Let me start with what is in the table: 8 films with (110) faces and their surface energy, mean nearest-neighbour distance and ionisation energy, each value from a SIESTA calculation with WC.

| crystal | crystal structure | film | surface energy (J/m²) | mean nearest-neighbour distance (Å) | ionisation energy (eV) |
|---|---|---|---|---|---|
| K2IBr(110) | P4/mmm | 8.9 Å | 0.17 | 3.4318 | 4.97 |
| InBi(110) | zinc blende | 12.1 Å | 0.36 | 2.9158 | 3.96 |
| CdS(110) | zinc blende | 4.1 Å | 0.41 | 2.4575 | 5.91 |
| GaBi(110) | zinc blende | 9.1 Å | 0.42 | 2.7541 | 3.91 |
| GaCuSe2(110) | I-42d | 11.9 Å | 0.46 | 2.3995 | 5.15 |
| BaSrO2(110) | P4/mmm | 8.2 Å | 0.53 | 2.5693 | 2.47 |
| SrF2(110) | fluorite | 10.4 Å | 0.70 | 2.4417 | 6.04 |
| YVO4(110) | I4_1/amd | 7.5 Å | 0.87 | 1.8067 | 7.27 |

Nothing in the table has a surface energy above that of YVO4(110), 0.87 J/m², or below that of K2IBr(110), 0.17 J/m². On the whole, surface energy and mean nearest-neighbour distance pull in opposite directions, in the sense that crystals whose surface energy is higher mostly have a smaller mean nearest-neighbour distance. Take GaBi(110) and CdS(110), though. The surface energy of GaBi(110) is higher, 0.42 J/m² to 0.41 J/m², but its mean nearest-neighbour distance, at 2.7541 Å, is larger than the 2.4575 Å of CdS(110).